Calculated distance to the site's neighbours, change in volume per atom and maximum gap near the Fermi level for gallium-doped crystals

For 10 gallium-doped crystals, distance to the site's neighbours, change in volume per atom and maximum gap near the Fermi level were calculated with PBE using VASP 6.6.1. The results are listed below.

```
crystal      crystal structure                      defect  mean distance to neighbours (Å)  change in volume (%)  max. gap near the Fermi level (eV)
Mg3PbTe2Se2                R3m  Ga-doped, cell of 32 atoms                            2.909                   0.1                               0.234
SiC                       R-3m  Ga-doped, cell of 28 atoms                            2.039                   1.0                               0.233
Mg2Zn3CdO6                P3m1  Ga-doped, cell of 48 atoms                            2.135                  -0.2                               1.131
SiGeSn2O8                 Cmmm  Ga-doped, cell of 24 atoms                            2.008                  -1.9                               1.462
CaCN2                     R-3m  Ga-doped, cell of 32 atoms                            1.728                   2.9                               3.104
ZnCd2S3                   P3m1  Ga-doped, cell of 24 atoms                            2.484                   1.7                               0.815
Si3SnO8                   Immm  Ga-doped, cell of 48 atoms                            1.977                   2.0                               3.118
SiGe3O8                   Pmmm  Ga-doped, cell of 36 atoms                            1.944                   0.8                               1.997
In2O3                     R-3c  Ga-doped, cell of 30 atoms                            2.082                  -2.1                               0.981
Mg2ZnCd3Te6               C222  Ga-doped, cell of 24 atoms                            2.827                   0.0                               0.721
```

At the top of the maximum gap near the Fermi level range is Ga-doped Si3SnO8 with 3.118 eV. At the bottom is Ga-doped SiC with 0.233 eV. The table shows a tendency for maximum gap near the Fermi level to be smaller where distance to the site's neighbours is larger. Ga-doped ZnCd2S3 and Ga-doped SiC do not fit this pattern. Distance to the site's neighbours is larger for Ga-doped ZnCd2S3 (2.484 Å against 2.039 Å), while its maximum gap near the Fermi level is larger (0.815 eV against 0.233 eV). A similar distance to the site's neighbours does not mean a similar maximum gap near the Fermi level: Ga-doped SiGeSn2O8 and Ga-doped Si3SnO8 have 2.008 Å and 1.977 Å, but 1.462 eV and 3.118 eV.